**Crystals with the Heusler structure: maximum zone-centre phonon frequency without LO shift and Fermi velocity**

The following data cover 7 crystals with the Heusler structure. Their maximum zone-centre phonon frequency without LO shift and Fermi velocity were calculated with LDA, using the unnamed plane-wave code.

| crystal | max. phonon at Γ, no LO shift (cm⁻¹) | mean Fermi velocity (×10⁵ m/s) |
|---|---|---|
| MnAlCo2 | 365.88 | 1.49 |
| AlCo2Mo | 336.19 | 2.09 |
| AlOs2Mo | 320.50 | 3.70 |
| AlNi2Mo | 313.61 | 3.35 |
| Mg2AgAu | 265.04 | 12.89 |
| Ca2AgAu | 213.12 | 6.66 |
| Cd2AgAu | 138.35 | 14.79 |

On the whole, a higher Fermi velocity goes with a lower maximum zone-centre phonon frequency without LO shift. The tendency does not hold for AlOs2Mo and AlNi2Mo. Here the crystal with the higher Fermi velocity, AlOs2Mo (3.70 ×10⁵ m/s against 3.35 ×10⁵ m/s), has the higher maximum zone-centre phonon frequency without LO shift (320.50 cm⁻¹ against 313.61 cm⁻¹). Averaged over the 3 crystals that contain gold, the maximum zone-centre phonon frequency without LO shift is 205.50 cm⁻¹. For the others the mean is 334.05 cm⁻¹. Of the crystals listed, MnAlCo2 has the highest maximum zone-centre phonon frequency without LO shift (365.88 cm⁻¹) and Cd2AgAu the lowest maximum zone-centre phonon frequency without LO shift (138.35 cm⁻¹).